## A table of computed defect formation energy, outward shift of the neighbours and maximum shift of a host atom for point defects in crystals that contain zirconium

We report the defect formation energy, outward shift of the neighbours and maximum shift of a host atom of 13 point defects in crystals that contain zirconium. All values were computed with PET-MAD-S 1.6 in UPET 0.3.1.

| crystal | crystal structure | defect | defect formation energy (eV) | mean outward shift of neighbours (Å) | max. shift of a host atom (Å) |
|---|---|---|---|---|---|
| ZrSn3S8 | R-3m | S vacancy (next to 3 Sn), cell of 23 atoms | 1.73 | 0.06 | 0.461 |
| ZrPt3Si4 | Pm | Pt-on-Si antisite (site 4 of 4), cell of 32 atoms | 0.09 | 0.05 | 0.268 |
| ZrHfN2 | P-6m2 | Hf vacancy, cell of 35 atoms | 4.08 | 0.13 | 0.141 |
| ZrHfTiN3 | P3m1 | Hf vacancy, cell of 23 atoms | 2.65 | 0.09 | 0.119 |
| ZrHfC2 | P4/mmm | Hf vacancy, cell of 31 atoms | 9.17 | 0.11 | 0.115 |
| ZrAl3 | I4/mmm | Al vacancy (site 2 of 3), cell of 39 atoms | 2.15 | -0.01 | 0.094 |
| Zr2CuOs | P4/mmm | Os vacancy, cell of 31 atoms | 1.60 | -0.06 | 0.066 |
| Zr5C3N2 | R-3m | N vacancy, cell of 39 atoms | 3.52 | 0.05 | 0.056 |
| ZrTa2Nb3N6 | Cm | N vacancy (next to 3 Nb and 3 Ta), cell of 35 atoms | 1.82 | -0.03 | 0.056 |
| Zr2Hf3N5 | C2/m | Hf-on-Zr antisite, cell of 30 atoms | 0.17 | -0.04 | 0.047 |
| Zr4CN3 | Pm-3m | N vacancy, cell of 31 atoms | 3.36 | 0.04 | 0.043 |
| ZrHf3N4 | Pm-3m | Hf-on-Zr antisite, cell of 32 atoms | 0.09 | -0.04 | 0.038 |
| Zr | hcp | Zr vacancy, cell of 35 atoms | 2.14 | -0.02 | 0.033 |

- For the 3 crystals that contain carbon, the defect formation energy averages 5.35 eV. For the others, it averages 1.65 eV.
- A larger outward shift of the neighbours usually goes with a higher defect formation energy in this set.
- Compare the Pt-on-Si antisite in ZrPt3Si4 with the N vacancy in ZrTa2Nb3N6. The outward shift of the neighbours is larger for the Pt-on-Si antisite in ZrPt3Si4 (0.05 Å against -0.03 Å). The defect formation energy is lower for the Pt-on-Si antisite in ZrPt3Si4 (0.09 eV against 1.82 eV).

Defect energies are for neutral defects. Atoms are exchanged with the pure elements.